# Calculated ionisation energy and band gap of films that contain boron

The table lists the ionisation energy and band gap of 17 films that contain boron, calculated with PBEsol in the unnamed plane-wave code.

```
crystal            crystal structure                    film  ionisation energy (eV)  band gap (eV)
AlIn2BN4(100)                    I-4                  11.4 Å                    5.08           0.37
InAg2BS4(100)                    I-4                  11.1 Å                    4.88           1.10
AlBN2(11-20)                       –  8 Å, Al at the surface                    5.06           2.41
In2BAs3(100)                    Imm2                   9.8 Å                    4.85           0.69
AlB2AsP2(11-20)                 P3m1                   6.7 Å                    5.03           0.27
Ga4BSb2As3(11-20)                R3m                   4.0 Å                    5.08           1.25
Ga2BSbAs2(11-20)                P3m1                   7.8 Å                    4.89           0.62
Sr2MgB2S6(100)                  C2/m                  14.5 Å                    4.45           1.46
Al2B3SbN6(11-20)                   –  8 Å, Sb at the surface                    5.16           2.50
AlGa2BAs4(11-20)                P3m1                   5.8 Å                    5.10           0.19
Ga4BN5(10-10)                      –  14 Å, B at the surface                    5.92           1.88
B2PN(11-20)                     P3m1                   5.8 Å                    5.30           0.82
TaBO4(110)                  I4_1/amd                  13.2 Å                    8.03           3.37
AlCu2BS4(100)                    I-4                  10.1 Å                    5.68           0.63
Sr2MgB2O6(100)                  C2/m                   3.9 Å                    4.16           2.74
Al3InBAs5(11-20)                 R3m                   7.9 Å                    5.13           0.89
InBP2(11-20)                     R3m                   7.3 Å                    5.02           0.54
```

TaBO4(110) has the highest ionisation energy in the table, 8.03 eV, and Sr2MgB2O6(100) the lowest, 4.16 eV. The band gap does not follow the ionisation energy in any clear way here. Al2B3SbN6(11-20) and AlGa2BAs4(11-20) have nearly the same ionisation energy (5.16 eV, 5.10 eV) but clearly different band gaps (2.50 eV, 0.19 eV).